Runs with Stillinger-Weber in LAMMPS give the elastic constant C12, Poisson's ratio, maximum zone-centre phonon frequency without LO shift and mean nearest-neighbour distance of 13 crystals of space group P3m1 shown below.

| crystal | C12 (GPa) | Poisson's ratio | max. phonon at Γ, no LO shift (cm⁻¹) | mean nearest-neighbour distance (Å) |
|---|---|---|---|---|
| Hg4TeSe3 | 37.69 | 0.343 | 212 | 2.6524 |
| Zn3CdTe3Se | 39.49 | 0.318 | 299 | 2.6165 |
| Cd2TeS | 31.33 | 0.272 | 347 | 2.5992 |
| Hg4Se3S | 43.51 | 0.339 | 335 | 2.5942 |
| Cd3TeS2 | 32.50 | 0.261 | 362 | 2.5664 |
| Hg2SeS | 46.86 | 0.340 | 339 | 2.5607 |
| ZnCd2HgSe4 | 40.45 | 0.295 | 312 | 2.5527 |
| Cd3Hg3TeS5 | 44.64 | 0.305 | 366 | 2.5487 |
| Zn2TeSe | 63.27 | 0.316 | 314 | 2.5099 |
| Zn2Cd4Se3S3 | 42.09 | 0.264 | 423 | 2.4845 |
| Zn5CdTe3S3 | 78.74 | 0.338 | 437 | 2.4637 |
| Zn2HgS3 | 65.49 | 0.357 | 458 | 2.3755 |
| Zn6TeS5 | 92.46 | 0.354 | 455 | 2.3660 |

Across the table, elastic constants C12 and mean nearest-neighbour distances mostly move in opposite directions. Exceptions exist, among them Hg2SeS and Zn2Cd4Se3S3. The elastic constant C12 of Hg2SeS is higher (46.86 GPa versus 42.09 GPa), while its mean nearest-neighbour distance is larger (2.5607 Å versus 2.4845 Å). At the top in mean nearest-neighbour distance stands Hg4TeSe3 with 2.6524 Å, at the bottom Zn6TeS5 with 2.3660 Å. These calculations do not show whether all of these crystals can be made. Some exist only on paper.